**Calculated surface energy and mean nearest-neighbour distance of films that contain nickel**

The surface energy and mean nearest-neighbour distance in this table were calculated for 11 films that contain nickel with EAM. The calculations were run in LAMMPS.

| crystal | crystal structure | film | surface energy (J/m²) | mean nearest-neighbour distance (Å) |
|---|---|---|---|---|
| NiAu3(111) | Cu3Au type | 9.1 Å | 1.0 | 2.6989 |
| NiAu(110) | P4/mmm | 6.3 Å | 1.3 | 2.6025 |
| CoNi2Pt3(110) | P4/mmm | 7.5 Å | 2.5 | 2.5664 |
| NiCu4(001) | C2/m | 10.9 Å | 2.3 | 2.5070 |
| NiCu2(010) | Immm | 7.0 Å | 2.5 | 2.5050 |
| Ni2Cu3(001) | C2/m | 11.8 Å | 2.9 | 2.4969 |
| NiCu3(010) | C2/m | 5.0 Å | 2.5 | 2.4968 |
| CoNi2Cu3(110) | Pmmm | 4.1 Å | 1.6 | 2.4922 |
| Fe4Ni(010) | Fmmm | 6.0 Å | 1.6 | 2.4403 |
| Fe2Ni(10-10) | P-3m1 | 7.0 Å | 1.9 | 2.4349 |
| Al4Ni3(001) | C2/m | 13.7 Å | 1.6 | 2.3929 |

In this table, the mean nearest-neighbour distance and the surface energy show no clear relation to each other. With mean nearest-neighbour distances of 2.4968 Å and 2.4922 Å, NiCu3(010) and CoNi2Cu3(110) are almost alike in this respect, yet their surface energies of 2.5 J/m² and 1.6 J/m² are clearly apart.